Calculations with MACE-MPA-0 in MACE provided the volume per atom and elastic constant C13 of the 13 crystals that contain zinc listed here. Only the chemical formula is needed for the mean atomic mass, so it is not a result of the calculations.

\begin{tabular}{lrrr}
\hline
crystal & mean atomic mass (u) & volume per atom (Å³) & C13 (GPa) \\
\hline
MgZnSi2Sb4 (I-4) & 79 & 29.72 & 40.02 \\
ZnHgTeS (R3m) & 106 & 28.26 & 27.67 \\
MgZn5Se6 (P3m1) & 69 & 24.32 & 32.04 \\
Zn4PbSeS4 (R3m) & 68 & 23.44 & 28.27 \\
Zn4CdS5 (I-4m2) & 53 & 21.30 & 56.42 \\
ZrZn2Al (P4/mmm) & 62 & 16.80 & 77.85 \\
Ca2ZnCl2O2 (I4/mmm) & 35 & 16.69 & 40.93 \\
Ti2ZnPt (P4/mmm) & 89 & 15.71 & 112.70 \\
La2ZnGaNi8 (P-6m2) & 74 & 14.99 & 82.31 \\
ZnCdO2 (P-4m2) & 52 & 14.52 & 99.61 \\
Ti6ZnAlC2 (P4/mmm) & 40 & 14.14 & 79.31 \\
Mg3ZnO4 (P3m1) & 25 & 12.23 & 75.43 \\
Zn3Ga2O6 (R3m) & 39 & 11.60 & 97.05 \\
\hline
\end{tabular}

Among these crystals, the elastic constant C13 is highest for Ti2ZnPt, at 112.70 GPa, and lowest for ZnHgTeS, at 27.67 GPa. The elastic constant C13 and the volume per atom tend to run in opposite directions: a higher elastic constant C13 usually comes with a smaller volume per atom. Ti2ZnPt and Mg3ZnO4 run against this tendency. The elastic constant C13 is 112.70 GPa for Ti2ZnPt and 75.43 GPa for Mg3ZnO4, but the volume per atom of Ti2ZnPt, 15.71 Å³, is larger than that of Mg3ZnO4, 12.23 Å³. The same holds for MgZnSi2Sb4 relative to Zn4PbSeS4: the elastic constant C13 is higher for MgZnSi2Sb4 (40.02 GPa vs. 28.27 GPa), whereas the volume per atom is larger (29.72 Å³ vs. 23.44 Å³). Crystals that contain sulfur, 3 in this table, reach a mean elastic constant C13 of 37.45 GPa. The remaining crystals have a mean of 73.72 GPa.